Crystals of space group R3m: density, band gap and density of states near the Fermi level

For 12 crystals of space group R3m we have calculated the density, band gap and density of states near the Fermi level with PBE+D3(BJ), using CP2K, and the results are collected in the following table. One column stands apart: the mean atomic mass is fixed by the formula and is not a result of the calculations.

\begin{tabular}{lrrrr}
\hline
crystal & mean atomic mass (u) & density (g/cm³) & band gap (eV) & DOS within 0.2 eV of the Fermi level (states/eV per atom) \\
\hline
Hg2NF & 109 & 9.1 & 0.000 & 0.295 \\
GaSbTe2Se & 105 & 6.4 & 0.000 & 0.191 \\
AlGaBiAs & 95 & 5.7 & 0.000 & 0.090 \\
Ge3Sn & 84 & 5.3 & 0.000 & 0.067 \\
ZnSnAs2 & 83 & 5.4 & 0.000 & 0.065 \\
Ga3Sb2As4P & 78 & 4.9 & 0.000 & 0.282 \\
ZnGeAs2 & 72 & 5.2 & 0.000 & 0.161 \\
Ag2HN & 58 & 7.3 & 0.000 & 0.183 \\
InBAsN & 54 & 5.9 & 0.000 & 0.036 \\
Li5AlAgSn & 36 & 3.7 & 0.000 & 0.312 \\
Al2CuS4 & 35 & 3.2 & 0.000 & 0.237 \\
Si5C3 & 22 & 3.2 & 0.000 & 0.273 \\
\hline
\end{tabular}

The 3 crystals that contain nitrogen have a mean density of 7.4 g/cm³, the others one of 4.8 g/cm³. On the whole, the density is higher where the mean atomic mass is higher. This is a tendency, not a strict law. Compare Ge3Sn with Ag2HN. The mean atomic mass is 84 u for Ge3Sn and 58 u for Ag2HN, so that of Ge3Sn is higher. Even so, the density of Ge3Sn, 5.3 g/cm³, is lower than that of Ag2HN, 7.3 g/cm³. Comparing Ge3Sn with Ag2HN, the lower density of Ge3Sn despite its heavier atoms follows entirely from its larger volume per atom, 26.3 Å³ against 13.1 Å³. Mean atomic mass divided by volume per atom gives the density, and here the denominator dominates.